Each row holds one of 11 crystals that contain silicon. The columns give the elastic constant C44, elastic constant C13 and Debye temperature, calculated with SevenNet-0 in SevenNet.

| crystal | structure | C44 (GPa) | C13 (GPa) | elastic Debye temperature (K) |
|---|---|---|---|---|
| SiGe9 | R3m | 15.7 | 38.44 | 212.1 |
| ScIrSi3 | I4mm | 20.6 | 138.90 | 245.8 |
| ZnCdSiGeO6 | R3 | 21.6 | 49.88 | 419.5 |
| Ni3RuSi4 | R3 | 33.9 | 158.11 | 331.8 |
| NbFe6Si6 | P6/mmm | 36.0 | 128.17 | 434.0 |
| Zn4SiSnO8 | I-4 | 41.3 | 98.54 | 359.6 |
| Si9Ge | I-4 | 52.4 | 63.77 | 507.4 |
| YTaSi2O8 | I-4 | 63.7 | 121.48 | 564.3 |
| Ti3Co3Si2Ge | P-6 | 66.7 | 145.33 | 405.4 |
| Zn2SiSnO6 | R3 | 86.7 | 122.24 | 594.4 |
| SiO2 | P4_2/mnm | 214.9 | 201.57 | 1165.8 |

Among these crystals, the elastic constant C44 is highest for SiO2 (214.9 GPa). It is lowest for SiGe9 (15.7 GPa). In most cases, the crystal with the higher elastic constant C44 also has the higher Debye temperature. Some pairs break this pattern. Against the trend, the Debye temperature of Zn4SiSnO8 is lower than that of ZnCdSiGeO6, at 359.6 K against 419.5 K. This holds although the elastic constant C44 of Zn4SiSnO8 is higher, at 41.3 GPa against 21.6 GPa.